**Values of lattice parameter c, mean nearest-neighbour distance and density across crystals of space group I4_1/amd that contain fluorine**

Below are calculated lattice parameter c, mean nearest-neighbour distance and density for 8 crystals of space group I4_1/amd that contain fluorine. The method throughout is PBE, and the code is VASP 6.6.1. Keep in mind that the mean atomic mass is fixed by the formula and is not an output of the calculations.

| crystal | mean atomic mass (u) | c (Å) | mean nearest-neighbour distance (Å) | density (g/cm³) |
|---|---|---|---|---|
| LiCoF4 | 24 | 7.4881 | 1.84 | 3.063 |
| LiFeF4 | 23 | 6.9125 | 1.87 | 3.266 |
| LiMnF4 | 23 | 7.0931 | 1.87 | 3.259 |
| LiCrF4 | 22 | 6.8477 | 1.88 | 3.337 |
| PdF2 | 48 | 9.6267 | 2.11 | 5.102 |
| MgZnF4 | 28 | 10.0705 | 2.17 | 4.306 |
| ZnCdF4 | 42 | 10.5209 | 2.26 | 5.682 |
| ZnHgF4 | 57 | 10.6011 | 2.28 | 7.306 |

The lattice parameter c ranges from 6.8477 Å for LiCrF4 up to 10.6011 Å for ZnHgF4. There is a rough trend in the table: a higher mean atomic mass mostly comes with a larger lattice parameter c. An exception to watch for is PdF2. Its mean atomic mass of 48 u is above the 28 u of MgZnF4, and still its lattice parameter c (9.6267 Å) is smaller than that of MgZnF4 (10.0705 Å). Split the table in two: the 4 crystals that contain lithium average 7.0854 Å in lattice parameter c, and the rest average 10.2048 Å.